# Results for crystals with the antifluorite structure: formation energy and lattice parameter a

The table below covers 6 crystals with the antifluorite structure. Its columns give the formation energy and lattice parameter a. None of these values was measured. They come from revTPSS calculations in VASP 6.6.1. The column for mean atomic mass needs no calculation. The formula gives it directly.

```
crystal  formation energy (eV/atom)  mean atomic mass (u)  a (Å)
Ca2Ge                       -0.6272                 50.93   7.11
Al2Au                       -0.3432                 83.64   6.00
Mg2Ge                       -0.3004                 40.41   6.31
Ga2Au                       -0.1895                112.14   6.08
In2Au                       -0.1795                142.20   6.54
Cd2Ge                        0.1285                 99.15   6.43
```

The formation energy spans a range from -0.6272 eV/atom for Ca2Ge to 0.1285 eV/atom for Cd2Ge. Crystals with a higher mean atomic mass tend to have a higher formation energy as well. Ca2Ge and Mg2Ge break the pattern. Ca2Ge has the higher mean atomic mass, at 50.93 u against 40.41 u. Its formation energy, -0.6272 eV/atom, is lower than the -0.3004 eV/atom of Mg2Ge. In the series Al2Au -0.3432 eV/atom, Ga2Au -0.1895 eV/atom, In2Au -0.1795 eV/atom, one element moves down its group. The formation energy goes up every time.